For 7 point defects in crystals that contain indium I calculated the maximum atomic spin moment and gap between filled and empty levels with r2SCAN0, using VASP. The results are in the table. The crystal structures had been relaxed with PBEsol before these calculations.

```json
[
  {"crystal": "In6SbAs2P3", "crystal structure": "P31m", "defect": "O-doped, cell of 36 atoms", "max. spin moment of an atom (μB)": 0.06, "gap between filled and empty levels (eV)": 0.6},
  {"crystal": "Cs2LiInCl4", "crystal structure": "P4mm", "defect": "S-doped, cell of 32 atoms", "max. spin moment of an atom (μB)": 0.52, "gap between filled and empty levels (eV)": 2.8},
  {"crystal": "InAlN2", "crystal structure": "P3m1", "defect": "Al vacancy (site 1 of 2), cell of 31 atoms", "max. spin moment of an atom (μB)": 0.59, "gap between filled and empty levels (eV)": 1.5},
  {"crystal": "ZnIn2Te4", "crystal structure": "I-4", "defect": "In vacancy (site 2 of 2), cell of 34 atoms", "max. spin moment of an atom (μB)": 0.29, "gap between filled and empty levels (eV)": 1.9},
  {"crystal": "Al2In2PN3", "crystal structure": "Pm", "defect": "In vacancy (next to 2 N and 2 P), −2.4% biaxial strain in the (001) plane, cell of 31 atoms", "max. spin moment of an atom (μB)": 0.57, "gap between filled and empty levels (eV)": 2.1},
  {"crystal": "In4Sb3As", "crystal structure": "P-43m", "defect": "As vacancy, cell of 31 atoms", "max. spin moment of an atom (μB)": 0.03, "gap between filled and empty levels (eV)": 0.6},
  {"crystal": "InAlSb2", "crystal structure": "P3m1", "defect": "In-on-Sb antisite (next to 1 Al and 3 In), cell of 36 atoms", "max. spin moment of an atom (μB)": 0.25, "gap between filled and empty levels (eV)": 1.2}
]
```

- The 3 crystals that contain antimony had a mean gap between filled and empty levels of 0.8 eV, against 2.1 eV for the rest.
- Crystals with a larger maximum atomic spin moment mostly had a larger gap between filled and empty levels as well.
- One exception was the Al vacancy in InAlN2: its maximum atomic spin moment was larger than that of S-doped Cs2LiInCl4 (0.59 μB against 0.52 μB), yet its gap between filled and empty levels was smaller (1.5 eV against 2.8 eV).